None of the numbers below were measured. The energy above the bulk, layer spacing, mean nearest-neighbour distance and effective hole mass of these 6 sheets that contain selenium were calculated with r2SCAN+rVV10 in VASP.

| crystal | form | energy above the bulk (J/m²) | layer spacing (Å) | mean nearest-neighbour distance (Å) | hole mass (mₑ) |
|---|---|---|---|---|---|
| InSe | 2 layers | 0.24 | 8.5021 | 2.65 | 2.97 |
| MoSe2 | 2 layers | 0.37 | 6.5728 | 2.53 | 1.40 |
| Sn2SeS3 | 2 layers | 0.27 | 6.0791 | 2.59 | 0.47 |
| SnSeS | 5 layers | 0.29 | 6.1072 | 2.63 | 0.42 |
| SiSeS | 3 layers | 0.31 | 6.0551 | 2.37 | 0.40 |
| SnSe | 3 layers | 0.50 | 5.7761 | 2.73 | 0.21 |

Whatever the mean nearest-neighbour distance, the effective hole mass seems to go its own way in this table. SnSe has the largest mean nearest-neighbour distance in the table, at 2.73 Å, and SiSeS the smallest, at 2.37 Å.